The table lists the minimum direct gaps of 12 crystals that contain oxygen, calculated with r2SCAN0 in the unnamed code. Structure relaxation was done separately, with PBEsol, before these calculations. The mean atomic mass is not a result of the calculations. It follows from the formula.

```
crystal,structure,mean atomic mass (u),minimum direct gap (eV)
Ba2YNbO6,Fm-3m,55.25,5.629
TiO2,I4_1/amd,26.62,5.066
Ba2ZrTiO6,Amm2,50.97,5.753
LuScZr2O7,Imma,46.76,4.652
Al2O3,R-3c,20.39,9.330
BaSrZrHfO6,P4/nmm,59.07,6.111
KClO3,P2_1/m,24.51,8.244
In2O3,R-3c,55.53,3.812
Hf3TiO8,P-4m2,59.28,4.945
AlPO4,I-4,20.33,8.667
BaSrHfTiO6,P4/nmm,54.73,4.396
CsLiMoO4,F-43m,42.83,7.150
```

Minimum direct gap and mean atomic mass mostly move in opposite directions in this set. BaSrZrHfO6 has a larger minimum direct gap than LuScZr2O7, 6.111 eV against 4.652 eV, but a higher mean atomic mass, 59.07 u against 46.76 u. This runs against the trend. Al2O3 marks the upper end of the minimum direct gap range with 9.330 eV, and In2O3 the lower end with 3.812 eV.